Calculations with PBE in VASP 6.6.1 gave the ionisation energy and mean nearest-neighbour distance of the 16 films that contain tantalum shown below.

\begin{tabular}{lrrrr}
\hline
crystal & crystal structure & film & ionisation energy (eV) & mean nearest-neighbour distance (Å) \\
\hline
Ta3N5(001) & Cmcm & 5.2 Å & 5.3 & 1.9419 \\
Ta2O5(010) & Pmmn & 19.7 Å & 5.6 & 1.9262 \\
NaTaO3(001) & Pnma & 8.3 Å & 6.1 & 2.0145 \\
LaTaO4(010) & Cmc2\_1 & 15.0 Å & 6.1 & 2.0347 \\
TaNbO5(100) & Pmn2\_1 & 9.6 Å & 6.2 & 1.8802 \\
ScTaO4(100) & Cmmm & 10.1 Å & 6.3 & 1.9496 \\
Li2TaSbO6(11-20) & R-3 & 5.2 Å & 6.6 & 1.9229 \\
LiTaO3(11-20) & R3c & 10.4 Å & 6.6 & 1.9059 \\
Li2TaNbO6(11-20) & R-3 & 5.2 Å & 6.6 & 1.8833 \\
LuTaO4(001) & P2/c & 5.2 Å & 6.7 & 1.9199 \\
TaAlO4(001) & C2/m & 6.2 Å & 6.8 & 1.8783 \\
YTaO4(010) & C2/c & 16.6 Å & 7.1 & 1.9577 \\
TaInS2O2(100) & Cmmm & 6.8 Å & 7.2 & 2.0771 \\
TaBiO4(110) & I4\_1/amd & 10.6 Å & 7.4 & 1.9374 \\
MgTa2O6(001) & P4\_2/mnm & 13.9 Å & 7.5 & 1.9374 \\
TaGaO4(010) & Pmc2\_1 & 5.0 Å & 7.9 & 1.9603 \\
\hline
\end{tabular}

The largest mean nearest-neighbour distance in the table belongs to TaInS2O2(100) (2.0771 Å), the smallest to TaAlO4(001) (1.8783 Å). Sorting by ionisation energy gives no consistent order in mean nearest-neighbour distance.